Table of Young's modulus, elastic constant C13 and Debye temperature for crystals of two elements

The calculations used MACE-MPA-0+D3(BJ) as implemented in MACE 0.3.16. They were carried out for 10 crystals of two elements. The table gives the resulting Young's modulus, elastic constant C13 and Debye temperature. The column of mean atomic mass was not calculated. It is derived from each formula.

| crystal | Young's modulus (GPa) | C13 (GPa) | elastic Debye temperature (K) | mean atomic mass (u) |
|---|---|---|---|---|
| AlN (wurtzite) | 269.5 | 98 | 870 | 20.49 |
| B2S3 (P3_121) | 47.9 | 17 | 376 | 23.56 |
| GaN (wurtzite) | 249.4 | 63 | 595 | 41.87 |
| Y2O3 (R-3c) | 156.6 | 88 | 465 | 45.16 |
| AgH (wurtzite) | 73.5 | 80 | 272 | 54.44 |
| NbP (I4_1md) | 316.6 | 178 | 569 | 61.94 |
| InN (wurtzite) | 134.9 | 77 | 366 | 64.41 |
| GaAs (wurtzite) | 90.3 | 41 | 301 | 72.32 |
| CdSe (wurtzite) | 32.0 | 31 | 159 | 95.69 |
| HgSe (wurtzite) | 26.9 | 32 | 121 | 139.78 |

Sorted by Young's modulus, the table starts with HgSe at 26.9 GPa. It ends with NbP at 316.6 GPa. Crystals with a higher Young's modulus mostly have a higher Debye temperature as well. Compare GaAs with B2S3. GaAs has the higher Young's modulus of the two, 90.3 GPa against 47.9 GPa. Its Debye temperature is still lower, 301 K against 376 K. This pair is an exception. Split the table into the 3 crystals that contain nitrogen and the others. The mean Young's modulus is 217.9 GPa in the first group. It is 106.3 GPa in the second. The Young's modulus decreases at every step of the series AlN 269.5 GPa, GaN 249.4 GPa, InN 134.9 GPa. Only one element is replaced, each time by the next one down its group.